The table lists Young's modulus and Debye temperature for 16 crystals that contain gallium. I calculated all values with PBE in the unnamed plane-wave code.

```
crystal                    Young's modulus (GPa)  elastic Debye temperature (K)
Sc3AlGaN5 (R3m)                              302                         758.18
Ga2O3 (R-3)                                  202                         551.66
ScZn2Ga3O8 (R-3m)                            189                         542.47
GaBP2 (P3m1)                                 188                         601.17
AlGaO3 (cubic perovskite)                    166                         557.67
AlGaPN (P222_1)                              162                         545.96
GaIn3O6 (R-3)                                155                         428.14
Sc3GaIn2N6 (R3)                              139                         444.30
CaAlGa3O7 (P1)                               102                         435.72
GaAlAs2 (P-4m2)                              100                         350.83
AlGaIn2AsP3 (Cm)                              93                         336.69
AlGa4InAs6 (C222)                             92                         312.37
AlGa2InAs4 (Cm)                               87                         304.46
GaSb (zinc blende)                            71                         246.94
AlGaIn2Sb4 (Cm)                               58                         219.34
GaInHgTe4 (I-4)                               32                         147.62
```

The Young's modulus and the Debye temperature tend to rise together in this table. Ga2O3 and GaBP2 go against this. Ga2O3 has the higher Young's modulus (202 GPa against 188 GPa), yet its Debye temperature is lower: 551.66 K against 601.17 K. 3 crystals contain scandium. Their Young's modulus averages 210 GPa, against 116 GPa for the remaining ones.